# Calculated surface energy and mean nearest-neighbour distance of films that contain oxygen

For 9 films that contain oxygen, the table lists surface energy and mean nearest-neighbour distance as calculated at the MACE-MPA-0 level in MACE.

```
crystal,crystal structure,film,surface energy (J/m²),mean nearest-neighbour distance (Å)
LiInO2(100),I4_1/amd,6.5 Å,0.72,2.144
SnO2(100),Pbcn,4.7 Å,1.43,2.008
TiO2(100),Pbcn,11.3 Å,1.01,1.852
AlInO3(10-10),P6_3/mmc,11.4 Å,0.91,1.929
MgO(001),Pm-3n,3.8 Å,2.06,1.937
LiTi2O4(010),Imm2,8.0 Å,0.52,1.936
CaO(001),rock salt,9.7 Å,0.68,2.362
ZnO(110),rock salt,7.7 Å,1.44,2.100
ScTaO4(001),P2/c,7.6 Å,1.29,1.943
```

Sorting by surface energy does not bring the mean nearest-neighbour distance into any clear order. At the top end of surface energy is MgO(001) with 2.06 J/m². At the bottom end is LiTi2O4(010) with 0.52 J/m².